# Films with (010) faces with their computed ionisation energy, surface energy, minimum direct gap and electron affinity

This entry collects 7 films with (010) faces. For each one, the ionisation energy, surface energy, minimum direct gap and electron affinity were calculated with PBE, and the runs were done in GPAW.

```
crystal         crystal structure    film  ionisation energy (eV)  surface energy (J/m²)  minimum direct gap (eV)  electron affinity (eV)
Y2Cl3(010)                   C2/m   3.8 Å                    3.01                  0.507                     0.18                   2.846
Sc2AlInN4(010)               C2/m   4.8 Å                    3.83                  2.255                     0.30                   3.530
Ga2Te3(010)                    Cc   6.4 Å                    4.97                  0.250                     0.88                   4.399
Si4GeC3(010)                   Cm   6.4 Å                    4.87                  0.930                     1.12                   4.227
Al4As3P(010)                   Cm  10.0 Å                    5.41                  0.746                     1.14                   4.548
BiSI(010)                    Pnma   8.3 Å                    5.97                  0.186                     2.16                   3.837
KYC4(010)                    C2/m   3.9 Å                    5.90                  0.423                     3.14                   2.827
```

The minimum direct gap spans a range from 0.18 eV for Y2Cl3(010) up to 3.14 eV for KYC4(010), which mark the smallest and largest values in the set. There is a general tendency for a higher ionisation energy to go with a larger minimum direct gap. Do not expect it to hold for every pair. Compare Ga2Te3(010) with Si4GeC3(010). The ionisation energy is 4.97 eV for Ga2Te3(010) and 4.87 eV for Si4GeC3(010), so Ga2Te3(010) has the higher ionisation energy. Even so, its minimum direct gap is smaller: 0.88 eV against 1.12 eV.